### A table of crystals with the wurtzite structure with their minimum direct gaps

We start from a table of 8 crystals with the wurtzite structure. The columns give the minimum direct gaps, which were obtained from r2SCAN calculations run in GPAW. Before these calculations, the crystal structures had been relaxed with PBEsol. One column is different: the mean atomic mass is simply taken from the formula of each crystal.

| crystal | minimum direct gap (eV) | mean atomic mass (u) |
|---|---|---|
| InSb | 0.2 | 118.3 |
| InP | 1.2 | 72.9 |
| CdTe | 1.3 | 120.0 |
| CuH | 1.7 | 32.3 |
| GaP | 1.8 | 50.3 |
| BP | 2.9 | 20.9 |
| AlP | 2.9 | 29.0 |
| BeO | 8.5 | 12.5 |

As a rule, a larger minimum direct gap tends to come with a lower mean atomic mass in this table, though not in every case. A departure from this is found for CdTe and InSb. Although the minimum direct gap of CdTe is larger (1.3 eV versus 0.2 eV), its mean atomic mass is higher (120.0 u versus 118.3 u). Of all the crystals listed, BeO has the largest minimum direct gap, 8.5 eV, while InSb has the smallest, 0.2 eV.